Table of maximum gap near the Fermi level and substitution energy for chlorine-doped crystals

Here 11 chlorine-doped crystals are compared by their maximum gap near the Fermi level and substitution energy, each value calculated with PBE+D3(BJ) as implemented in VASP.

```
crystal	crystal structure	defect	max. gap near the Fermi level (eV)	substitution energy (eV)
MoS2	P6_3/mmc	Cl-doped, +1.5% biaxial strain in the (0001) plane, cell of 24 atoms	0.44	1.23
Bi4Te3S3	R3m	Cl-doped, cell of 30 atoms	0.32	-0.13
Hf4SeS7	P3m1	Cl-doped, cell of 36 atoms	0.83	-0.08
TeI	–	Cl-doped, sheet, cell of 32 atoms	0.77	-0.16
Sb2Te2S	R3m	Cl-doped, cell of 35 atoms	0.30	-0.20
SnSeS	P3m1	Cl-doped, cell of 27 atoms	0.73	-0.41
PtO2	CdI2 type	Cl-doped, cell of 27 atoms	0.82	1.81
Sb2TeSeS	R3m	Cl-doped, −1.5% biaxial strain in the (0001) plane, cell of 35 atoms	0.36	0.31
ZnSn3O4	Pmm2	Cl-doped, cell of 32 atoms	0.26	1.83
WMoSe2S2	P3m1	Cl-doped, −1.5% biaxial strain in the (0001) plane, cell of 24 atoms	0.56	1.19
Ge2CO2	I-4m2	Cl-doped, −0.5% biaxial strain in the (001) plane, cell of 25 atoms	1.48	2.61
```

For this set, knowing maximum gap near the Fermi level tells us little about substitution energy.

We treat the defects as neutral and take their energies for exchange of atoms with the pure elements.